Calculations with PBE, performed in GPAW 26.7.0, provide the Poisson's ratio, band gap, bulk modulus and elastic constant C33 of the 12 crystals of space group R3m gathered in the following table.

```
crystal    Poisson's ratio  band gap (eV)  bulk modulus (GPa)  C33 (GPa)
GeTe                 0.203            0.6                33.0         37
GeS                  0.207            0.5                38.3         35
GeSe                 0.219            0.5                36.5         36
Ge4TeSe3             0.237            0.3                33.5         32
CsRbCl2O6            0.273            5.3                 8.6          6
Al2PN                0.278            0.0               109.8        263
ZnHgTeS              0.321            0.0                46.9         87
ZnHgS2               0.335            0.4                58.3        111
ScInN2               0.343            1.2               132.5        221
MgCdS2               0.345            1.9                53.9         90
CuAgBr2              0.403            0.4                33.2         58
Cu3AgSO              0.423            1.1                52.5         95
```

At one end of the range stands ScInN2, with a bulk modulus of 132.5 GPa, and at the other CsRbCl2O6, with 8.6 GPa. In most cases, a crystal with a higher bulk modulus than another also has a higher elastic constant C33. Among the departures from this tendency is GeS. Its bulk modulus of 38.3 GPa exceeds the 33.2 GPa of CuAgBr2, whereas its elastic constant C33 (35 GPa) is lower than the 58 GPa found for CuAgBr2.

Band gaps calculated with PBE are usually smaller than measured ones.